### Volume per atom, lattice parameter c and lattice parameter b across crystals of space group Ama2 that contain tungsten

The table lists the volume per atom, lattice parameter c and lattice parameter b of 9 crystals of space group Ama2 that contain tungsten, calculated with PBEsol in VASP 6.6.1.

```
crystal  volume per atom (Å³)   c (Å)  b (Å)
AlWMo2                 15.014  6.9949  6.994
ReW2Mo                 15.503  7.0409  7.040
TiW3                   15.723  7.0598  7.068
W3Mo                   15.734  7.0820  7.080
WMo                    15.798  7.1092  7.107
NbW3                   16.282  7.1684  7.162
TaW3                   16.266  7.1736  7.171
Ta2PtW                 16.455  7.1681  7.211
Fe3RuW2                12.491  4.7574  8.154
```

The volume per atom ranges from 12.491 Å³ for Fe3RuW2 to 16.455 Å³ for Ta2PtW. In general, the lattice parameter c is larger where the volume per atom is larger, although the trend is not strict. The tendency does not hold for Ta2PtW compared with TaW3. Although the volume per atom of Ta2PtW is larger, 16.455 Å³ as opposed to 16.266 Å³, its lattice parameter c of 7.1681 Å is smaller than the 7.1736 Å of TaW3.